Below are maximum zone-centre phonon frequency without LO shift, Young's modulus, elastic constant C13 and elastic constant C44 of 9 crystals that contain arsenic, all computed with PET-OMat-S using UPET.

| crystal | max. phonon at Γ, no LO shift (cm⁻¹) | Young's modulus (GPa) | C13 (GPa) | C44 (GPa) |
|---|---|---|---|---|
| In8AsN7 (R3) | 515.6 | 119.25 | 73 | 50.2 |
| Al7As6P (R3m) | 429.4 | 102.47 | 34 | 36.1 |
| Al5AsP4 (I-4) | 423.2 | 114.52 | 59 | 58.2 |
| LiMgAs (P4/nmm) | 411.3 | 93.98 | 26 | 48.1 |
| Al2SbAs (P-4m2) | 348.2 | 82.57 | 42 | 41.9 |
| Al2In2SbAs3 (R3m) | 341.7 | 66.07 | 30 | 22.9 |
| K4CuAs2 (R-3m) | 308.4 | 19.63 | 7 | 5.3 |
| MgCd2AsP (P3m1) | 203.4 | 37.89 | 34 | 17.9 |
| Y4ScAs5 (I4/m) | 197.1 | 117.98 | 24 | 35.3 |

Crystals whose elastic constant C44 is higher tend to have a higher maximum zone-centre phonon frequency without LO shift as well. An exception: LiMgAs has the higher elastic constant C44 (48.1 GPa against 36.1 GPa for Al7As6P) but a lower maximum zone-centre phonon frequency without LO shift (411.3 cm⁻¹ against 429.4 cm⁻¹). With 515.6 cm⁻¹, In8AsN7 tops the table in maximum zone-centre phonon frequency without LO shift. At the bottom is Y4ScAs5, with 197.1 cm⁻¹.